The table below lists the volume per atom and density of states near the Fermi level of 9 crystals that contain antimony, all calculated with LDA in GPAW.

| crystal | structure | volume per atom (Å³) | DOS within 0.2 eV of the Fermi level (states/eV per atom) |
|---|---|---|---|
| YGaSbP | Pmm2 | 28.17 | 0.3 |
| GaGeSbTe4 | I-4m2 | 27.59 | 0.5 |
| In2BSb3 | I-4m2 | 27.25 | 0.1 |
| In3Sb | Pmm2 | 25.12 | 0.5 |
| PdSb | NiAs type | 19.64 | 0.4 |
| GaBSbAs | P3m1 | 18.93 | 0.4 |
| Cu3Au3Sb2 | Pmm2 | 16.94 | 0.3 |
| NiSb | NiAs type | 16.27 | 0.5 |
| Li2AgSb | Heusler | 16.18 | 0.3 |

The volume per atom ranges from 16.18 Å³ for Li2AgSb up to 28.17 Å³ for YGaSbP. The density of states near the Fermi level does not appear to follow the volume per atom in any clear way for this set of crystals. The 3 crystals that contain gallium have a mean volume per atom of 24.90 Å³, while the rest average 20.23 Å³. The crystals NiSb and Li2AgSb have nearly the same volume per atom, 16.27 Å³ and 16.18 Å³, yet their density of states near the Fermi level differs clearly: 0.5 states/eV per atom against 0.3 states/eV per atom.